This table holds calculated mean nearest-neighbour distances for 15 crystals that contain oxygen. The method is rigid-ion Morse, and the program is LAMMPS 22 Jul 2025. The mean atomic mass is derived from the formula alone.

```
crystal,structure,mean atomic mass (u),mean nearest-neighbour distance (Å)
Zr3TiO8,P4/mmm,37.5,2.19
ZrSi3O8,P2/m,25.3,1.78
Sr2ZrGeO6,Fm-3m,43.5,2.10
ZnNi4O5,C2/m,38.0,2.09
BaGeO3,P2_12_12_1,51.6,1.89
Cu2O,Pn-3m,47.7,1.85
BaSr2Ti3O9,P4/mmm,40.0,2.13
Ge3SnO8,Pmmm,38.7,1.90
Ca3SiO5,R3m,25.4,1.94
Mg3ZnO4,Imm2,25.3,2.01
SrCa3O4,Pm-3m,34.0,2.44
SnSiO4,P2,35.1,1.69
Ti2MnNiO6,R3,30.5,1.95
ScAlO3,I4/mcm,24.0,1.92
TiSiO4,C2,23.3,1.65
```

The largest mean nearest-neighbour distance belongs to SrCa3O4 (2.44 Å), the smallest to TiSiO4 (1.65 Å). Here mean atomic mass says little about mean nearest-neighbour distance.